**Computed density of states near the Fermi level and density for a set of crystals that contain tin**

Below we give the density of states near the Fermi level and density for 13 crystals that contain tin, as calculated with rev-vdW-DF2 in VASP 6.6.1.

| crystal | structure | DOS within 0.2 eV of the Fermi level (states/eV per atom) | density (g/cm³) |
|---|---|---|---|
| Sc2GeSnTe5 | R3m | 0.22 | 5.7 |
| VSnTe3Se | P3m1 | 0.50 | 6.4 |
| CuSn | NiAs type | 0.47 | 7.8 |
| PtWSnTe6 | P3m1 | 0.62 | 8.5 |
| TiSiSnC | Pmm2 | 0.73 | 4.9 |
| Ge2SnC3 | P3m1 | 0.19 | 6.0 |
| PtSnSe4 | P2/m | 0.09 | 7.5 |
| NbSnTe4 | P-6m2 | 0.89 | 6.9 |
| CuSn3O4 | I4mm | 0.29 | 5.8 |
| WSn2S6 | P-3m1 | 0.18 | 5.3 |
| TiSnTe4 | P-3m1 | 0.54 | 6.4 |
| Sn2Sb2O5 | P-3m1 | 0.12 | 6.4 |
| Nb3Ni3Si2GeSn | Pm | 0.62 | 7.4 |

The density ranges from 4.9 g/cm³ for TiSiSnC to 8.5 g/cm³ for PtWSnTe6. In this set, the density of states near the Fermi level does not follow the density in any evident way. Although the density of PtSnSe4 (7.5 g/cm³) is close to that of Nb3Ni3Si2GeSn (7.4 g/cm³), their density of states near the Fermi level differs clearly, at 0.09 states/eV per atom and 0.62 states/eV per atom.